# Density and volume per atom of crystals of space group C2 that contain copper

We calculated the density and volume per atom of 8 crystals of space group C2 that contain copper at the PBEsol level with VASP. The values are listed in the table below. The mean atomic mass listed in the table is not a calculated quantity but follows directly from the chemical formula.

```
crystal	density (g/cm³)	mean atomic mass (u)	volume per atom (Å³)
Al8CoCu3	4.547	38.8	14.2
Cu2BrN	5.426	55.3	16.9
Ga2Cu2Te3S	5.788	85.2	24.4
In2Cu2TeS3	5.303	72.6	22.7
In2Cu2Te3S	5.903	96.4	27.1
CdCu2SnSe2S2	5.388	72.5	22.4
AlCuBi2P2	7.218	95.1	21.9
Al2Cu2Te3S	5.069	74.5	24.4
```

There is a broad tendency for the density to increase with the mean atomic mass: entries with a higher mean atomic mass mostly show a higher density. A comparison of Al2Cu2Te3S and Cu2BrN runs against this tendency. Al2Cu2Te3S has the higher mean atomic mass of the two (74.5 u against 55.3 u), while its density (5.069 g/cm³) is lower than that of Cu2BrN (5.426 g/cm³).

Al2Cu2Te3S has heavier atoms than Cu2BrN but is nonetheless less dense. The explanation lies in the volume per atom, 24.4 Å³ against 16.9 Å³, as density is obtained by dividing the mean atomic mass by this volume. The density ranges from 4.547 g/cm³ for Al8CoCu3 to 7.218 g/cm³ for AlCuBi2P2. The calculations say nothing about whether all of these crystals can be made. Some of them have so far been described only on paper.